### On the maximum atomic spin moment and gap between filled and empty levels of point defects in crystals that contain zinc

Here I collect 11 point defects in crystals that contain zinc together with their maximum atomic spin moment and gap between filled and empty levels. All values come from my own HSE06 calculations in VASP 6.6.1. I should add that the structures themselves were relaxed earlier with r2SCAN, not with the method used for these values.

\begin{tabular}{lrrrr}
\hline
crystal & crystal structure & defect & max. spin moment of an atom (μB) & gap between filled and empty levels (eV) \\
\hline
ZnSnO3 & R3c & V-doped, cell of 40 atoms & 0.99 & 2.7 \\
ZnO & zinc blende & Mn-doped, cell of 54 atoms & 4.49 & 1.7 \\
Mg2ZnO3 & P-6m2 & 25\% Cu & 0.75 & 1.6 \\
InGaZnO4 & R3m & Li-doped, cell of 28 atoms & 0.55 & 1.5 \\
ZnS & wurtzite & Pt-doped, cell of 36 atoms & 1.05 & 1.3 \\
ZnSe & wurtzite & Pt-doped, cell of 36 atoms & 1.00 & 1.1 \\
Mg2Zn2CdO5 & Cm & Zn vacancy (site 1 of 2), cell of 29 atoms & 0.57 & 0.3 \\
Zn4Hg2TeSe5 & P3m1 & 16.7\% Tl & 0.18 & 0.1 \\
TiZnO3 & R3c & In-doped, cell of 40 atoms & 0.18 & 0.0 \\
Mg5ZnS6 & C2/m & Mg-on-S antisite (next to 6 Mg), cell of 24 atoms & 0.00 & 0.0 \\
Mg2ZnCdO4 & Cm & Zn vacancy (site 1 of 2), cell of 31 atoms & 0.38 & 0.0 \\
\hline
\end{tabular}

The maximum atomic spin moment ranges from 0.00 μB for the Mg-on-S antisite in Mg5ZnS6 up to 4.49 μB for Mn-doped ZnO. If I compare two crystals from the table, the one with the larger maximum atomic spin moment more often than not has the larger gap between filled and empty levels.

I would point to Pt-doped ZnS and V-doped ZnSnO3 as a case that goes against this. Although Pt-doped ZnS has the larger maximum atomic spin moment (1.05 μB, compared with 0.99 μB), its gap between filled and empty levels (1.3 eV) is smaller than that of V-doped ZnSnO3 (2.7 eV). I would single out V-doped ZnSnO3 and Pt-doped ZnSe: close in maximum atomic spin moment (0.99 μB, 1.00 μB), clearly apart in gap between filled and empty levels (2.7 eV, 1.1 eV).